This exercise uses calculated data for 12 crystals that contain scandium. The table gives Young's modulus, bulk modulus and density, obtained with PET-MAD-S 1.6 in UPET 0.3.1. Note on the mass column: it comes from the formula alone, not from the calculations.

```
crystal     structure  Young's modulus (GPa)  mean atomic mass (u)  bulk modulus (GPa)  density (g/cm³)
Sc2AlGa3N6       P3m1                  347.4                    34              238.38            5.783
Sc3AlGa2N6       C2/m                  328.0                    32              212.05            5.215
Sc4AlN5          I4/m                  393.4                    28              208.41            4.285
Sc2B3N5            C2                  285.5                    19              206.51            3.643
YSc2InN4         P4mm                  290.4                    44              168.87            5.769
ScV2N2Cl        P-6m2                  230.4                    35              152.31            4.758
YSc3Al2N6          Pm                  234.9                    30              142.21            4.329
Sc3PbC          Pm-3m                  164.8                    71               90.60            6.253
ScZrH4           R-3m                  152.0                    23               89.25            4.222
YSc2F9           Cmmm                   95.9                    29               88.75            2.723
Sc4Cu3Au        Im-3m                  106.0                    71               86.16            6.627
YScCu2         P4/mmm                   97.0                    65               76.19            5.731
```

The Young's modulus ranges from 95.9 GPa for YSc2F9 to 393.4 GPa for Sc4AlN5. So Sc4AlN5 has the highest value, and YSc2F9 has the lowest. There is a general trend between the Young's modulus and the bulk modulus. It is not strict, but a higher Young's modulus mostly means a higher bulk modulus. An example against the trend is Sc4AlN5 compared with Sc2AlGa3N6. With 393.4 GPa against 347.4 GPa, Sc4AlN5 has the higher Young's modulus. Its bulk modulus, however, is lower: 208.41 GPa against 238.38 GPa. Split the table into two groups. The 7 crystals that contain nitrogen have a mean Young's modulus of 301.4 GPa. The others have a mean of 123.1 GPa.